Crystals that contain manganese: degree of spin polarisation near the Fermi level and density of states near the Fermi level

Here are 8 crystals that contain manganese. The columns show degree of spin polarisation near the Fermi level and density of states near the Fermi level. These are calculated values. The method is LDA, and the program is the unnamed code. One column is not computed: the mean atomic mass. It is taken from the formula.

| crystal | mean atomic mass (u) | degree of spin polarisation (%) | DOS within 0.2 eV of the Fermi level (states/eV per atom) |
|---|---|---|---|
| Mn2CrGaN (P4/mmm) | 49.1 | 4.61 | 0.9 |
| Mn3Si (P6_3/mmc) | 48.2 | 8.26 | 1.5 |
| Mn8Cr (I4/mmm) | 54.6 | 15.41 | 1.9 |
| Mn2SeO (I-4m2) | 51.2 | 29.72 | 0.8 |
| Mn4N (Pm-3m) | 46.8 | 54.87 | 0.9 |
| MnZnNiRh (Pmmm) | 70.5 | 55.05 | 0.5 |
| MnBe3 (Cu3Au type) | 20.5 | 61.46 | 0.5 |
| MnGaCo2 (Heusler) | 60.6 | 83.36 | 0.5 |

A higher degree of spin polarisation near the Fermi level mostly goes with a lower density of states near the Fermi level. The link is not strict. Mn8Cr and Mn2CrGaN break this trend. Mn8Cr has the higher degree of spin polarisation near the Fermi level of the two, 15.41 % against 4.61 %. Yet its density of states near the Fermi level is higher: 1.9 states/eV per atom against 0.9 states/eV per atom. MnGaCo2 has the highest degree of spin polarisation near the Fermi level in the table, at 83.36 %. Mn2CrGaN has the lowest, at 4.61 %.